## Selenium-doped crystals that contain phosphorus: substitution energy, distance to the site's neighbours, maximum gap near the Fermi level and change in volume per atom

This memo reports substitution energy, distance to the site's neighbours, maximum gap near the Fermi level and change in volume per atom for 14 selenium-doped crystals that contain phosphorus. All values come from PBE calculations in VASP.

| crystal | crystal structure | defect | substitution energy (eV) | mean distance to neighbours (Å) | max. gap near the Fermi level (eV) | change in volume (%) |
|---|---|---|---|---|---|---|
| InP | zinc blende | Se-doped, cell of 32 atoms | 0.2 | 2.76 | 0.3 | 2.075 |
| Ga3In3As2P4 | P3m1 | Se-doped, cell of 36 atoms | -0.1 | 2.72 | 0.2 | 0.722 |
| AlGaInP3 | Imm2 | Se-doped, cell of 30 atoms | 0.6 | 2.64 | 1.2 | 1.511 |
| Mg2PCl | R3m | Se-doped, cell of 28 atoms | 0.4 | 2.62 | 0.6 | 0.653 |
| Al6Sb2As3P | Cm | Se-doped, cell of 36 atoms | 0.5 | 2.61 | 0.8 | 0.175 |
| Al4SbAsP2 | P-42m | Se-doped, cell of 32 atoms | 0.3 | 2.59 | 0.5 | 0.695 |
| Ga3InP4 | R3m | Se-doped, cell of 32 atoms | 0.4 | 2.59 | 0.6 | 1.999 |
| Al5GaAs3P3 | Cm | Se-doped, cell of 24 atoms | 0.4 | 2.57 | 1.2 | 0.263 |
| GaP | zinc blende | Se-doped, cell of 32 atoms | 0.8 | 2.56 | 1.4 | 1.867 |
| Al4AsP3 | P-4m2 | Se-doped, +1.5% biaxial strain in the (001) plane, cell of 32 atoms | 0.6 | 2.56 | 1.4 | -0.200 |
| Al2Ga3As2P3 | Cm | Se-doped, cell of 30 atoms | 0.5 | 2.56 | 1.5 | 0.432 |
| Al2AsP | Pm | Se-doped, cell of 24 atoms | 0.4 | 2.55 | 1.3 | -0.357 |
| B4P3N | P-43m | Se-doped, cell of 32 atoms | 2.3 | 2.07 | 0.7 | 1.519 |
| B2PN | P-4m2 | Se-doped, cell of 32 atoms | 2.7 | 2.01 | 0.5 | 1.435 |

Se-doped B2PN tops the table in substitution energy with 2.7 eV. Se-doped Ga3In3As2P4 sits at the bottom with -0.1 eV. Crystals with a larger distance to the site's neighbours mostly have a lower substitution energy. Compare Se-doped AlGaInP3 and Se-doped Al5GaAs3P3. The distance to the site's neighbours of Se-doped AlGaInP3 is larger, 2.64 Å against 2.57 Å, yet its substitution energy of 0.6 eV is higher than the 0.4 eV of Se-doped Al5GaAs3P3. The tendency also fails for Se-doped Al6Sb2As3P relative to Se-doped Al2AsP. The distance to the site's neighbours of Se-doped Al6Sb2As3P is larger, at 2.61 Å against 2.55 Å, but its substitution energy is higher, at 0.5 eV against 0.4 eV. Splitting the table, the 7 crystals that contain arsenic give a mean substitution energy of 0.4 eV, the remaining ones 1.1 eV.

Each defect is neutral, and its energy counts atoms as exchanged with the pure elements.